The table lists the density of states near the Fermi level and degree of spin polarisation near the Fermi level of 8 crystals that contain boron, calculated with r2SCAN in GPAW. The calculations start from structures already relaxed with PBEsol. The mean atomic mass does not come from the calculations. It follows from the formula.

| crystal | structure | DOS within 0.2 eV of the Fermi level (states/eV per atom) | degree of spin polarisation (%) | mean atomic mass (u) |
|---|---|---|---|---|
| FeNiB | Ima2 | 0.535 | 59.9 | 41.8 |
| FePdB | Ima2 | 0.402 | 51.9 | 57.7 |
| CoNiB | Ima2 | 0.702 | 51.7 | 42.8 |
| Mn2AlB2 | Cmmm | 0.316 | 49.6 | 31.7 |
| FeCoB2 | Pmc2_1 | 0.359 | 45.2 | 34.1 |
| Fe2B | I4/mcm | 0.489 | 36.7 | 40.8 |
| HfMnB | P-62m | 0.312 | 8.6 | 81.4 |
| Al2FeB6 | C2/m | 0.163 | 4.8 | 19.4 |

The degree of spin polarisation near the Fermi level peaks at 59.9 % for FeNiB and bottoms out at 4.8 % for Al2FeB6. In most pairs of crystals, the one with the higher degree of spin polarisation near the Fermi level also has the higher density of states near the Fermi level. Compare Mn2AlB2 with Fe2B: Mn2AlB2 has the higher degree of spin polarisation near the Fermi level (49.6 % versus 36.7 %) but the lower density of states near the Fermi level (0.316 states/eV per atom versus 0.489 states/eV per atom). The degree of spin polarisation near the Fermi level barely separates FePdB (51.9 %) from CoNiB (51.7 %), while the density of states near the Fermi level does: 0.402 states/eV per atom against 0.702 states/eV per atom.